## Maximum zone-centre phonon frequency without LO shift, mean nearest-neighbour distance and minimum optical phonon frequency for a set of crystals that contain molybdenum

Below are 13 crystals that contain molybdenum with their maximum zone-centre phonon frequency without LO shift, mean nearest-neighbour distance and minimum optical phonon frequency. The values come from r2SCAN+rVV10 calculations run in the unnamed plane-wave code. The mean atomic mass is not a calculated result. It follows from the chemical formula.

| crystal | structure | mean atomic mass (u) | max. phonon at Γ, no LO shift (cm⁻¹) | mean nearest-neighbour distance (Å) | min. optical phonon at Γ (cm⁻¹) |
|---|---|---|---|---|---|
| WMoSe4 | P-6m2 | 99.3 | 354.3 | 2.53 | 23.33 |
| TiAlMoC | P-3m1 | 45.7 | 652.6 | 2.27 | 96.95 |
| MoSnTe4 | P-6m2 | 120.8 | 281.9 | 2.88 | 11.74 |
| WMoO6 | Pmn2_1 | 47.0 | 1066.0 | 1.77 | 41.41 |
| AlRu2Mo | Heusler | 81.3 | 322.8 | 2.63 | 153.22 |
| WMoTe2Se2 | P3m1 | 115.5 | 341.9 | 2.61 | 15.03 |
| NbMoS4 | P-6m2 | 52.8 | 450.1 | 2.44 | 27.13 |
| WMoTeS3 | P2_1/m | 83.9 | 434.0 | 2.45 | 21.96 |
| Mo4Te3Se3S2 | P3m1 | 89.0 | 419.9 | 2.56 | 16.46 |
| MoSe2 | R3m | 84.6 | 352.4 | 2.53 | 170.20 |
| ZnMoO4 | I4_1/a | 37.6 | 867.9 | 1.83 | -45.43 |
| MoTeSe | P-6m2 | 100.8 | 340.6 | 2.63 | 24.51 |
| WMoO4 | P-6m2 | 57.3 | 749.5 | 2.03 | 27.87 |

The mean nearest-neighbour distance ranges from 1.77 Å for WMoO6 to 2.88 Å for MoSnTe4. In most pairs of crystals, the one with the higher maximum zone-centre phonon frequency without LO shift has the smaller mean nearest-neighbour distance. Compare Mo4Te3Se3S2 with MoSe2. With 419.9 cm⁻¹ against 352.4 cm⁻¹, Mo4Te3Se3S2 has the higher maximum zone-centre phonon frequency without LO shift. Its mean nearest-neighbour distance, however, is larger, at 2.56 Å against 2.53 Å.

Read a negative frequency in the table as an imaginary one. Its presence means this form of the structure is not stable.